The table lists the calculated change in volume per atom and distance to the site's neighbours of 8 gallium-doped crystals, obtained at the CHGNet 0.3.0 level with the chgnet package.

| crystal | crystal structure | defect | change in volume (%) | mean distance to neighbours (Å) |
|---|---|---|---|---|
| Cd2SnSe3 | P-3m1 | Ga-doped, cell of 24 atoms | -2.2 | 2.804 |
| MgCdTeS | P3m1 | Ga-doped, +1% biaxial strain in the (0001) plane, cell of 36 atoms | -0.4 | 2.606 |
| AlIn6As7 | Cm | Ga-doped, cell of 28 atoms | -1.5 | 2.512 |
| Si7Sn | P-4m2 | Ga-doped, cell of 32 atoms | 0.6 | 2.459 |
| ZnO | rock salt | Ga-doped, cell of 32 atoms | 0.2 | 2.057 |
| WB2 | P6_3/mmc | Ga-doped, cell of 48 atoms | 3.0 | 1.962 |
| MgZnO2 | P3m1 | Ga-doped, cell of 36 atoms | -0.2 | 1.900 |
| Si5GeN8 | Cc | Ga-doped, cell of 28 atoms | 2.7 | 1.894 |

Among these crystals, Ga-doped WB2 had the largest change in volume per atom, at 3.0 %, and Ga-doped Cd2SnSe3 the smallest, at -2.2 %. Where the change in volume per atom was larger, the distance to the site's neighbours was usually smaller. Not every pair followed this tendency. Ga-doped Si7Sn had the larger change in volume per atom (0.6 % against -0.2 % for Ga-doped MgZnO2), yet its distance to the site's neighbours was larger: 2.459 Å against 1.900 Å.